Using LDA as implemented in the unnamed code, we computed the maximum shift of a host atom, outward shift of the neighbours and defect formation energy of 6 scandium vacancies, and the table shows them side by side.

| crystal | crystal structure | defect | max. shift of a host atom (Å) | mean outward shift of neighbours (Å) | defect formation energy (eV) |
|---|---|---|---|---|---|
| Sc4Co7Ge6 | Im-3m | Sc vacancy, cell of 33 atoms | 0.13 | -0.072 | 4.268 |
| Sc3InN4 | Pmmm | Sc vacancy (site 2 of 2), cell of 31 atoms | 0.14 | 0.135 | 9.628 |
| Y2ScAlN4 | R-3m | Sc vacancy, cell of 31 atoms | 0.15 | 0.146 | 10.464 |
| Sc2InN3 | P-3m1 | Sc vacancy, +3% biaxial strain in the (0001) plane, cell of 23 atoms | 0.16 | 0.146 | 9.651 |
| ScAlN2 | P3m1 | Sc vacancy, cell of 35 atoms | 0.16 | -0.002 | 10.717 |
| ScZnInO4 | R3m | Sc vacancy, cell of 27 atoms | 0.42 | 0.169 | 12.790 |

At the top stands the Sc vacancy in ScZnInO4, whose outward shift of the neighbours of 0.169 Å is the largest in the table. At the other end lies the Sc vacancy in Sc4Co7Ge6, at -0.072 Å. A larger outward shift of the neighbours generally goes with a larger maximum shift of a host atom here, although individual crystals may not follow it.

The Sc vacancy in Y2ScAlN4 and the Sc vacancy in ScAlN2 do not fit the pattern. The outward shift of the neighbours of the Sc vacancy in Y2ScAlN4, 0.146 Å, is larger than that of the Sc vacancy in ScAlN2, -0.002 Å, but its maximum shift of a host atom is smaller: 0.15 Å versus 0.16 Å. A mean outward shift of the neighbours of 0.150 Å for the 3 crystals that contain indium stands against 0.024 Å for all the others.